The following table collects calculated density and volume per atom for 11 crystals of space group P6/mmm. We obtain them with PBE in the unnamed code.

| crystal | density (g/cm³) | volume per atom (Å³) |
|---|---|---|
| Rb3AlAs2 | 1.84 | 65.14 |
| RbOs | 6.99 | 32.74 |
| In2BAs3 | 3.98 | 32.38 |
| Bi2S | 8.17 | 30.49 |
| MgS5 | 1.74 | 29.44 |
| Cd2As | 7.36 | 22.53 |
| B6I | 2.56 | 17.74 |
| LiSi2B3 | 1.51 | 17.45 |
| Ga2H | 5.40 | 14.38 |
| HfF5 | 5.60 | 13.52 |
| BaC5 | 5.20 | 10.51 |

The volume per atom ranges from 10.51 Å³ for BaC5 to 65.14 Å³ for Rb3AlAs2. The volume per atom does not follow the density in any clear way here.

The density follows from two quantities: the mean atomic mass and the volume per atom. Their ratio, taken in u per Å³ and multiplied by 1.6605, gives g/cm³. If we average over the 3 crystals that contain arsenic, we obtain a volume per atom of 40.02 Å³. The remaining crystals give 20.78 Å³.